Table of effective hole mass and band gap for crystals of three elements

This table contains calculated values of the effective hole mass and band gap for 8 crystals of three elements. The calculations were made with LDA in SIESTA 5.4.2. Relaxation of the crystal structures had been carried out with r2SCAN in advance. Mean atomic masses are taken from the chemical formula and are not results of the calculations.

| crystal | hole mass (mₑ) | band gap (eV) | mean atomic mass (u) |
|---|---|---|---|
| MnCd3Te4 (Pmm2) | 0.2 | 0.8 | 113 |
| YIn4N5 (I4/m) | 0.6 | 0.5 | 62 |
| LiTaO2 (P6_3/mmc) | 0.7 | 1.9 | 55 |
| LiBiO2 (R-3m) | 1.2 | 1.1 | 62 |
| K3SbCl6 (Fm-3m) | 1.3 | 3.2 | 45 |
| ScInO3 (P6_3/mmc) | 1.4 | 2.1 | 42 |
| YNbO4 (P2/c) | 1.7 | 3.3 | 41 |
| CdGeO3 (R-3c) | 1.9 | 1.0 | 47 |

An effective hole mass of 1.9 mₑ is calculated for CdGeO3, the largest value in the table. The smallest, 0.2 mₑ, belongs to MnCd3Te4. The mean atomic mass mostly decreases as the effective hole mass increases. This does not hold for CdGeO3 and ScInO3. The effective hole mass of CdGeO3 is larger, 1.9 mₑ against 1.4 mₑ, while its mean atomic mass is higher, 47 u against 42 u. For the 5 crystals that contain oxygen, the effective hole mass averages 1.4 mₑ. The remaining crystals average 0.7 mₑ.